**Point defects in crystals that contain fluorine: calculated maximum atomic spin moment and gap between filled and empty levels**

Calculations with GPAW 26.7.0 at the PBEsol level yielded the maximum atomic spin moment and gap between filled and empty levels reported below for 8 point defects in crystals that contain fluorine. All calculations were carried out on structures that had been relaxed beforehand using PBE.

```
crystal,crystal structure,defect,max. spin moment of an atom (μB),gap between filled and empty levels (eV)
KNbF6,P4_2/mcm,"Mo-doped, cell of 32 atoms",0.81,0.129
BaClF,P4/nmm,"S-doped, cell of 24 atoms",0.43,0.377
BeF2,P3_121,"Ga-doped, cell of 27 atoms",0.36,0.839
MgF2,Imma,"Bi-doped, cell of 24 atoms",0.32,0.932
Cs2NaYF6,Fm-3m,16.7% S,0.46,0.000
LiPF6,R-3,"Li interstitial, +3% biaxial strain in the (0001) plane, cell of 33 atoms",0.33,0.751
BaFeF4,Cmc2_1,"Cu-doped, cell of 24 atoms",3.75,0.000
CaClF,Pmmn,"12.5% Se, +1.2% biaxial strain in the (100) plane",0.34,0.398
```

The largest maximum atomic spin moment in the table is found for Cu-doped BaFeF4, at 3.75 μB, and the smallest for Bi-doped MgF2, at 0.32 μB. The gap between filled and empty levels tends to decrease as the maximum atomic spin moment increases, so that crystals whose maximum atomic spin moment is larger mostly show a smaller gap between filled and empty levels. This trend does not hold for every pair, however. Of Mo-doped KNbF6 and Cs2NaYF6 with 16.7% S, Mo-doped KNbF6 has the larger maximum atomic spin moment (0.81 μB against 0.46 μB), yet its gap between filled and empty levels (0.129 eV) is larger than that of Cs2NaYF6 with 16.7% S (0.000 eV).